The following table contains the minimum direct gap, mean nearest-neighbour distance and electron affinity of 9 films with (001) faces. These values were obtained by calculation with PBEsol, run in GPAW 26.7.0.

\begin{tabular}{lrrrrr}
\hline
crystal & crystal structure & film & minimum direct gap (eV) & mean nearest-neighbour distance (Å) & electron affinity (eV) \\
\hline
Cs2RbBr3(001) & – & 10 Å, Cs at the surface & 4.29 & 3.422 & 1.18 \\
Ba2Cl3F(001) & – & 9 Å, F at the surface & 4.91 & 2.863 & 1.24 \\
Y2HfO5(001) & Cmcm & 10.8 Å & 3.31 & 2.087 & 1.29 \\
CsRbCl2(001) & – & 14 Å, Rb at the surface & 4.67 & 3.298 & 1.41 \\
PbF2(001) & Pnma & 7.6 Å & 4.51 & 2.342 & 2.10 \\
NaBr(001) & rock salt & 11.8 Å & 4.23 & 2.934 & 2.17 \\
MgS(001) & – & 10 Å, Mg at the surface & 3.16 & 2.542 & 2.70 \\
ZrSiO4(001) & I4\_1/a & 5.2 Å & 4.20 & 1.738 & 3.24 \\
Os3Te2Se4(001) & – & 9 Å, Te at the surface & 0.28 & 2.419 & 4.37 \\
\hline
\end{tabular}

A smaller minimum direct gap was usually found in the crystals whose electron affinity was larger. This tendency did not hold for CsRbCl2(001) and Cs2RbBr3(001). Although CsRbCl2(001) had the larger electron affinity (1.41 eV against 1.18 eV), its minimum direct gap of 4.67 eV was larger than the 4.29 eV of Cs2RbBr3(001). Of the crystals in the table, Ba2Cl3F(001) had the largest minimum direct gap, at 4.91 eV, and Os3Te2Se4(001) the smallest, at 0.28 eV.